# Calculated band gap, mean nearest-neighbour distance, effective hole mass and effective electron mass of crystals that contain nitrogen

We calculated the band gap, mean nearest-neighbour distance, effective hole mass and effective electron mass of 7 crystals that contain nitrogen. The method was BLYP, and the program was VASP.

```json
[
  {"crystal": "MgCN2", "structure": "R-3m", "band gap (eV)": 3.804, "mean nearest-neighbour distance (Å)": 1.48, "hole mass (mₑ)": 1.3, "electron mass (mₑ)": 0.9},
  {"crystal": "MgZrN2", "structure": "P3m1", "band gap (eV)": 2.237, "mean nearest-neighbour distance (Å)": 2.11, "hole mass (mₑ)": 0.6, "electron mass (mₑ)": 0.9},
  {"crystal": "Zr3Si3N8", "structure": "R-3m", "band gap (eV)": 1.163, "mean nearest-neighbour distance (Å)": 2.01, "hole mass (mₑ)": 0.7, "electron mass (mₑ)": 0.6},
  {"crystal": "BN", "structure": "zinc blende", "band gap (eV)": 4.843, "mean nearest-neighbour distance (Å)": 1.58, "hole mass (mₑ)": 0.5, "electron mass (mₑ)": 0.4},
  {"crystal": "AlN", "structure": "wurtzite", "band gap (eV)": 4.185, "mean nearest-neighbour distance (Å)": 1.91, "hole mass (mₑ)": 0.7, "electron mass (mₑ)": 0.3},
  {"crystal": "Zr3Hf3N8", "structure": "R-3m", "band gap (eV)": 0.854, "mean nearest-neighbour distance (Å)": 2.15, "hole mass (mₑ)": 0.7, "electron mass (mₑ)": 0.3},
  {"crystal": "ZrCdN2", "structure": "P3m1", "band gap (eV)": 1.102, "mean nearest-neighbour distance (Å)": 2.23, "hole mass (mₑ)": 0.4, "electron mass (mₑ)": 0.2}
]
```

BN has the largest band gap in the table, 4.843 eV. Zr3Hf3N8 has the smallest, 0.854 eV. As a rule, the band gap is smaller where the mean nearest-neighbour distance is larger. The rule does not always hold. Zr3Si3N8 and MgZrN2 are a counterexample. With 2.11 Å against 2.01 Å, MgZrN2 has the larger mean nearest-neighbour distance. But its band gap is larger: 2.237 eV, against 1.163 eV for Zr3Si3N8.